Films that contain lead and their electron affinity, surface energy and minimum direct gap

For 6 films that contain lead, the electron affinity, surface energy and minimum direct gap were calculated with PBEsol using Quantum ESPRESSO 7.5 and are given below.

```
crystal          crystal structure    film  electron affinity (eV)  surface energy (J/m²)  minimum direct gap (eV)
MoPbO4(001)                 I4_1/a   6.0 Å                   4.076                    0.2                      3.2
CdPbSe2(100)                Pmn2_1   4.0 Å                   4.147                    0.2                      1.0
CdPbTeSe(11-20)                R3m   8.5 Å                   3.954                    0.3                      1.3
Pb6SeS5(10-10)               P-3m1   3.6 Å                   3.713                    0.5                      1.0
Ba2PbO4(001)                I4/mmm  13.3 Å                   2.500                    0.6                      1.7
MgPbSeS(11-20)                 R3m   6.0 Å                   3.659                    0.6                      0.9
```

A general tendency is observed for the surface energy to fall as the electron affinity rises.